The minimum direct gap, formation energy and volume per atom in this table were calculated for 14 crystals of space group P3m1 with PW91. The calculations were run in GPAW. The mean atomic mass is not a result of the calculations but follows directly from the formula.

| crystal | minimum direct gap (eV) | formation energy (eV/atom) | volume per atom (Å³) | mean atomic mass (u) |
|---|---|---|---|---|
| GaInN2 | 0.2 | -0.1116 | 13.969 | 53.14 |
| Zn4TeSeS2 | 0.2 | -0.6691 | 23.099 | 66.53 |
| Cd2SeS | 0.7 | -0.6461 | 27.634 | 83.96 |
| GaBP2 | 0.9 | -0.1262 | 16.280 | 35.62 |
| ScGaAsP | 0.9 | -0.6416 | 25.172 | 55.14 |
| HfSiC2 | 1.0 | -0.1180 | 13.327 | 57.65 |
| YScAlN3 | 1.6 | -1.5023 | 11.490 | 33.81 |
| AlGa2P3 | 1.7 | -0.5077 | 21.118 | 43.23 |
| ScGaN2 | 2.2 | -1.0137 | 13.271 | 35.67 |
| GaAlN2 | 2.6 | -0.9176 | 11.389 | 31.18 |
| YScO3 | 4.0 | -3.5262 | 12.451 | 36.37 |
| LuYO3 | 4.1 | -3.5417 | 13.310 | 62.37 |
| LaLuO3 | 4.3 | -3.4261 | 14.871 | 72.38 |
| LaYO3 | 4.5 | -3.4959 | 15.163 | 55.16 |

As a rule, though with some exceptions, the crystals with the higher formation energies have the smaller minimum direct gaps. Not every pair follows the pattern. For HfSiC2 and Zn4TeSeS2, the formation energies are -0.1180 eV/atom and -0.6691 eV/atom, so HfSiC2 has the higher formation energy, yet the minimum direct gaps are 1.0 eV and 0.2 eV, and the minimum direct gap of HfSiC2 is the larger one. At -0.1116 eV/atom, the formation energy of GaInN2 is the highest listed here. The lowest value, -3.5417 eV/atom, is that of LuYO3. For the 4 crystals in the table that contain oxygen, the mean formation energy comes to -3.4975 eV/atom. The remaining crystals have a mean of -0.6254 eV/atom.

Calculations of this kind do not show whether all of these crystals can be made, and some of them exist only on paper.